# Calculated volumes per atom of crystals of space group Cmmm that contain oxygen

Below you will find 7 crystals of space group Cmmm that contain oxygen. Their volumes per atom were computed with PBE in VASP 6.6.1. The mean atomic mass in the table is not a calculated result. It follows directly from the formula.

| crystal | volume per atom (Å³) | mean atomic mass (u) |
|---|---|---|
| Mg3ZnO4 | 9.72 | 25.3 |
| BaZr2O5 | 14.71 | 50.0 |
| Ga2O | 18.82 | 51.8 |
| La2ZrO3 | 32.42 | 69.5 |
| MgO | 17.18 | 20.2 |
| HfTi3O8 | 9.79 | 37.5 |
| Hf5PbO2 | 25.43 | 141.5 |

Crystals with a higher mean atomic mass tend to have a larger volume per atom as well, though not in every case. The tendency does not hold for HfTi3O8 and MgO. The mean atomic mass of HfTi3O8 is 37.5 u and that of MgO is 20.2 u, but the volume per atom of HfTi3O8 (9.79 Å³) is smaller than that of MgO (17.18 Å³). The largest volume per atom in the table belongs to La2ZrO3 (32.42 Å³). The smallest volume per atom belongs to Mg3ZnO4 (9.72 Å³). Densities from PBE are usually slightly too low, because the volumes it gives are slightly larger than measured.